### Computed densities of states near the Fermi level of crystals that contain niobium

We calculated the densities of states near the Fermi level of 18 crystals that contain niobium with PBE in FLEUR, and the table collects the results. Each crystal structure had been relaxed with PBEsol beforehand. The mean atomic mass was obtained from the chemical formula rather than from the calculations.

```
crystal	structure	DOS within 0.2 eV of the Fermi level (states/eV per atom)	mean atomic mass (u)
NbAlC2	P-6m2	0.12	35.98
YNbBe2Si2	P-3m1	0.21	42.67
Zr2Ti2NbN5	Immm	0.41	44.11
TiNb2N3	P-3m1	0.45	45.95
NbSi2	P6_222	0.36	49.69
Ba2TiNbO6	P4/mmm	0.22	51.14
Nb4CN3	Imm2	0.38	53.21
TaNb2WC4	Pmm2	0.63	74.83
TaNb2P3	Immm	0.64	76.61
TaNbMoP3	P-6	0.42	77.12
Nb2InC	P6_3/mmc	0.44	78.16
TaNbCo6	P4/mmm	0.93	78.43
NbGe2	P6_222	0.43	79.39
Ta2NbC3	P-6	0.60	81.81
NbMo5	Cmmm	0.55	95.44
NbPd3	I4/mmm	0.47	103.04
Nb2W3	R-3m	0.47	147.47
BaNbPt4	F-43m	1.17	168.43
```

- The density of states near the Fermi level ranges from 0.12 states/eV per atom for NbAlC2 to 1.17 states/eV per atom for BaNbPt4.
- Comparing any two crystals, the one with the higher density of states near the Fermi level usually has the higher mean atomic mass too.
- For TaNb2WC4 and NbGe2, the density of states near the Fermi level is 0.63 states/eV per atom and 0.43 states/eV per atom, and the mean atomic mass is 74.83 u and 79.39 u. Here the crystal with the higher density of states near the Fermi level has the lower mean atomic mass, against the tendency.